Crystals of space group R-3m: mean nearest-neighbour distance and density

This section reports the mean nearest-neighbour distance and density of 8 crystals of space group R-3m. The values were computed at the PBEsol level using VASP. The column of mean atomic masses is derived from the formula, not from the calculations.

```json
[
  {"crystal": "GdOF", "mean atomic mass (u)": 64.08, "mean nearest-neighbour distance (Å)": 2.341, "density (g/cm³)": 7.84},
  {"crystal": "HgPbTe2", "mean atomic mass (u)": 165.75, "mean nearest-neighbour distance (Å)": 3.077, "density (g/cm³)": 9.15},
  {"crystal": "AlPb", "mean atomic mass (u)": 117.09, "mean nearest-neighbour distance (Å)": 3.219, "density (g/cm³)": 7.93},
  {"crystal": "Hg2TeS", "mean atomic mass (u)": 140.21, "mean nearest-neighbour distance (Å)": 2.829, "density (g/cm³)": 9.80},
  {"crystal": "YAlIn2N4", "mean atomic mass (u)": 50.19, "mean nearest-neighbour distance (Å)": 2.260, "density (g/cm³)": 6.97},
  {"crystal": "LiFe6Ge4", "mean atomic mass (u)": 57.50, "mean nearest-neighbour distance (Å)": 2.416, "density (g/cm³)": 7.81},
  {"crystal": "Al4WC5", "mean atomic mass (u)": 35.18, "mean nearest-neighbour distance (Å)": 2.117, "density (g/cm³)": 6.02},
  {"crystal": "ZnPb3S4", "mean atomic mass (u)": 101.90, "mean nearest-neighbour distance (Å)": 2.807, "density (g/cm³)": 7.37}
]
```

The density ranges from 6.02 g/cm³ for Al4WC5 to 9.80 g/cm³ for Hg2TeS. The table shows a tendency for the density to grow as the mean atomic mass grows. The tendency does not hold for HgPbTe2 and Hg2TeS. Of the two, HgPbTe2 has the higher mean atomic mass, at 165.75 u compared with 140.21 u. Its density, however, is lower: 9.15 g/cm³ compared with 9.80 g/cm³. The density of HgPbTe2 is lower than that of Hg2TeS despite its heavier atoms. The explanation lies in the volume per atom. For HgPbTe2 it is 30.06 Å³, and for Hg2TeS it is 23.76 Å³. Density is the mean atomic mass divided by this volume, so the larger volume of HgPbTe2 accounts for the difference. Averaged over the 3 crystals that contain aluminium, the density is 6.97 g/cm³. The remaining crystals average 8.39 g/cm³.